For 7 crystals of space group Pm, we calculated the band gaps with PBE in GPAW, and the results are collected below. Before these calculations, all structures had been relaxed using LDA. The mean atomic mass is not a calculated result. It follows directly from the chemical formula.

| crystal | band gap (eV) | mean atomic mass (u) |
|---|---|---|
| Si5GeN8 | 4.221 | 23.2 |
| Zn3BeCd4S8 | 1.710 | 57.0 |
| Zn3BeCd4Te8 | 1.174 | 104.7 |
| Zn3BeCd4Se8 | 1.063 | 80.4 |
| MgZnCd4Se6 | 1.005 | 84.4 |
| Zn3BeCd4O8 | 0.190 | 48.9 |
| Ta3VS10 | 0.000 | 65.3 |

Across these crystals, the band gap and the mean atomic mass do not appear to be related in any obvious way. Replacing one element by the one below it in its group gives the series Zn3BeCd4O8 0.190 eV, Zn3BeCd4S8 1.710 eV, Zn3BeCd4Se8 1.063 eV, Zn3BeCd4Te8 1.174 eV, and the band gap follows no consistent direction. The band gap is largest for Si5GeN8 and smallest for Ta3VS10, at 4.221 eV and 0.000 eV respectively.